In the table below are the density and volume per atom of 11 crystals that contain aluminium. These values were not taken from elsewhere but calculated by us with r2SCAN in VASP. Unlike the other columns, the mean atomic mass was not calculated but taken from the formula of each crystal.

```
crystal,mean atomic mass (u),density (g/cm³),volume per atom (Å³)
MgAl (Fd-3m),26,2.3,18.746
Al5SbAs3P (R3m),51,3.6,23.608
Al7GaAs8 (P-4m2),54,3.9,22.855
LiAlSn2O6 (P4/mmm),37,4.9,12.391
ScAlGaInN4 (Pm),39,5.1,12.797
Al4Ag3 (Amm2),62,6.1,16.755
ZrAlCu (Imma),61,6.2,16.174
AlInO3 (Imma),38,6.3,9.950
Al2W (antifluorite),79,7.1,18.653
Ta2Al5Ru (P4/mmm),75,8.0,15.511
Ta3Nb3Al4 (Amm2),93,9.1,16.937
```

Of all the entries, Ta3Nb3Al4 shows the highest density, namely 9.1 g/cm³, and MgAl the lowest, namely 2.3 g/cm³. In most cases, the crystals whose mean atomic mass is higher are also those whose density is higher. The comparison between Al7GaAs8 and AlInO3 runs the other way. Although the mean atomic mass of Al7GaAs8 is higher, at 54 u against 38 u, its density is lower, at 3.9 g/cm³ against 6.3 g/cm³. The comparison between Al7GaAs8 and AlInO3 is decided by the space each atom occupies. The atoms of Al7GaAs8 are heavier, but with a volume per atom of 22.855 Å³ against 9.950 Å³ they are spread out enough that Al7GaAs8 ends up the less dense crystal, since density is the mean atomic mass divided by the volume per atom.

It should be kept in mind that these calculations say nothing about whether every crystal listed can be synthesised, and some are known only from theory.